### Calculated density, lattice parameter a and lattice parameter b for crystals of space group C222 that contain gold

Using VASP and PBE, I worked out the density, lattice parameter a and lattice parameter b of 7 crystals of space group C222 that contain gold. The results are gathered in the table. Measured volumes are usually slightly smaller than those from PBE, so the densities from PBE are slightly too low.

| crystal | density (g/cm³) | a (Å) | b (Å) |
|---|---|---|---|
| AuPdPb8 | 11.1 | 6.8833 | 12.3699 |
| AuBi8Sb | 10.2 | 6.8679 | 13.4013 |
| AuHgSn8 | 8.2 | 6.7520 | 12.0405 |
| InAuSn8 | 7.6 | 6.7041 | 12.0696 |
| AuPdSn8 | 8.1 | 6.6343 | 11.7953 |
| CuAuSn8 | 7.9 | 6.5495 | 11.8286 |
| CuAg3Au8 | 13.3 | 5.5425 | 9.7884 |

The lattice parameter a and the lattice parameter b largely move in step: the larger the one, the larger the other, as a rule. The rule does not hold for AuPdPb8 compared with AuBi8Sb. Its lattice parameter a is larger (6.8833 Å versus 6.8679 Å), but its lattice parameter b is smaller (12.3699 Å versus 13.4013 Å).